Films with (001) faces: calculated electron affinity and minimum direct gap

The following table summarises the electron affinity and minimum direct gap obtained so far for 19 films with (001) faces. Every value comes from a calculation with r2SCAN, run in VASP 6.6.1. All calculations start from structures that had previously been relaxed with PBE.

```
crystal	crystal structure	film	electron affinity (eV)	minimum direct gap (eV)
SnSe2(001)	Fd-3m	8.3 Å	5.3	0.6
SnSe(001)	rock salt	12.1 Å	3.6	0.7
PbSe(001)	rock salt	18.6 Å	3.5	1.2
ZnAs(001)	Pbca	7.6 Å	3.8	1.3
Ge(001)	P4_32_12	5.4 Å, H-capped	3.3	2.2
Al4GeO8(001)	C2/m	15.2 Å	4.4	2.5
ZnO(001)	rock salt	13.0 Å	4.2	2.5
AgCl(001)	rock salt	16.9 Å	4.2	2.7
ScGaO3(001)	C2/m	11.7 Å	3.9	3.0
ScAlO3(001)	Pnma	5.0 Å	2.6	3.7
HfGeO4(001)	I4_1/a	5.3 Å	4.0	4.1
ScNbO4(001)	I4_1/a	5.3 Å	3.3	4.2
HfO2(001)	I4_1/amd	10.6 Å	2.1	4.2
MgO(001)	rock salt	12.7 Å	1.2	4.2
TaAlO4(001)	C2/m	6.2 Å	2.4	4.8
RbF(001)	rock salt	17.2 Å	0.4	5.7
Li2CO3(001)	C2/c	5.8 Å	0.6	5.9
KF(001)	rock salt	16.3 Å	0.3	6.0
RbBH4(001)	F-43m	13.9 Å	0.5	6.4
```

In most cases, the crystals whose minimum direct gap is larger are those whose electron affinity is smaller. Against this trend, HfGeO4(001) combines a larger minimum direct gap than Ge(001) (4.1 eV versus 2.2 eV) with an electron affinity that is larger (4.0 eV versus 3.3 eV). With a minimum direct gap of 2.7 eV against 1.2 eV for PbSe(001), AgCl(001) too has the larger minimum direct gap of its pair, and yet its electron affinity, at 4.2 eV, is larger than the 3.5 eV found for PbSe(001).